The table below lists the calculated surface energy relative to the bulk and H2, ionisation energy and electron affinity of 10 films with (11-20) faces that contain tin. All values were obtained with PBEsol in the unnamed plane-wave code.

| crystal | crystal structure | film | surface energy against bulk and H2 (J/m²) | ionisation energy (eV) | electron affinity (eV) |
|---|---|---|---|---|---|
| Ge2Sn(11-20) | P3m1 | 8.5 Å, H-capped | 0.353 | 4.447 | 3.76 |
| GeSn(11-20) | P3m1 | 4.3 Å, H-capped | 0.328 | 4.918 | 3.46 |
| Ge3Sn(11-20) | P3m1 | 8.3 Å, H-capped | 0.322 | 4.616 | 3.52 |
| SiGe3Sn2(11-20) | P3m1 | 6.3 Å, H-capped | 0.291 | 4.645 | 3.51 |
| SiGe2Sn(11-20) | P3m1 | 4.1 Å, H-capped | 0.284 | 5.412 | 2.92 |
| SiGeSn(11-20) | P3m1 | 8.3 Å, H-capped | 0.253 | 4.525 | 3.55 |
| Si2Ge3Sn(11-20) | P3m1 | 4.1 Å, H-capped | 0.231 | 4.952 | 3.00 |
| Si2GeSn(11-20) | P3m1 | 8.1 Å, H-capped | 0.205 | 4.719 | 3.36 |
| SiGeSn2(11-20) | R3m | 6.4 Å, H-capped | 0.179 | 4.723 | 3.70 |
| Si3Sn(11-20) | P3m1 | 4.0 Å, H-capped | 0.170 | 5.490 | 2.82 |

In general, the ionisation energy is lower where the electron affinity is larger, although the trend is not strict. An exception is SiGeSn2(11-20): its electron affinity is larger than that of Ge3Sn(11-20) (3.70 eV against 3.52 eV), yet its ionisation energy is higher (4.723 eV against 4.616 eV).